We calculated the densities of states near the Fermi level for 10 crystals that contain niobium with PBE in FLEUR MaX-R8.1, and the results are listed below. A different method, PBEsol, was used earlier to relax the crystal structures. Unlike the other columns, the mean atomic mass is not calculated from the crystal structure but from the formula alone.

\begin{tabular}{lrr}
\hline
crystal & mean atomic mass (u) & DOS within 0.2 eV of the Fermi level (states/eV per atom) \\
\hline
NbCo4W (F-43m) & 85 & 1.65 \\
Hf3Nb2 (P3m1) & 144 & 1.32 \\
SrNbO3 (cubic perovskite) & 46 & 0.24 \\
TiNb2MoN4 (P2/m) & 48 & 0.28 \\
TaNbCo6 (P-6m2) & 78 & 0.91 \\
ScNbFe2Mo2 (Imm2) & 74 & 1.06 \\
NbWCN (P-6m2) & 76 & 0.45 \\
TaNbP2 (P-6m2) & 84 & 0.59 \\
NbMo2CN2 (P3m1) & 54 & 0.32 \\
NbWCN (Pmm2) & 76 & 0.12 \\
\hline
\end{tabular}

Crystals with a higher density of states near the Fermi level mostly have a higher mean atomic mass as well. The trend is not followed by NbMo2CN2 and NbWCN (Pmm2). The density of states near the Fermi level of NbMo2CN2 is higher (0.32 states/eV per atom, against 0.12 states/eV per atom for NbWCN (Pmm2)), while the mean atomic mass of NbMo2CN2, at 54 u, is lower than the 76 u of NbWCN (Pmm2). We can split the table into two groups: 4 crystals that contain nitrogen, with a mean density of states near the Fermi level of 0.29 states/eV per atom, and the rest, with a mean of 0.96 states/eV per atom.